For 13 films that contain oxygen we calculated band gap and ionisation energy with PBE, using GPAW, and collected the results in the table. The geometries were taken from an earlier relaxation with PBEsol.

```
crystal           crystal structure                    film  band gap (eV)  ionisation energy (eV)
GeSnO4(001)                 P-42_1m                   6.1 Å          1.411                     7.8
SnSiO4(100)                 P-42_1m                   6.7 Å          1.840                     7.5
CaSb2O6(11-20)                P-31m                   7.9 Å          1.636                     7.0
Hf2In2O7(010)                  C2/m                  13.5 Å          2.660                     7.0
Ta2O5(100)                     Pmmn                   9.6 Å          2.116                     6.1
Zn3CdO4(010)                     Cm                   6.6 Å          1.175                     6.0
Zn2Cd2S3O(11-20)                  –   8 Å, O at the surface          1.834                     5.9
ZrO2(100)                  P4_2/nmc                  14.3 Å          3.287                     5.8
Zr3Hf2O10(001)                    –  8 Å, Hf at the surface          3.054                     5.3
Sb2O3(001)                     Pccn                  10.8 Å          1.857                     5.0
MgZnO2(110)                       –  8 Å, Zn at the surface          1.306                     4.5
Al3InO6(0001)                     –  9 Å, In at the surface          1.963                     4.4
BaO(001)                  rock salt                   8.4 Å          1.958                     3.1
```

We see no clear relation between the band gap and the ionisation energy here. For the 3 crystals that contain zinc, the mean band gap is 1.438 eV. For all other crystals it is 2.178 eV.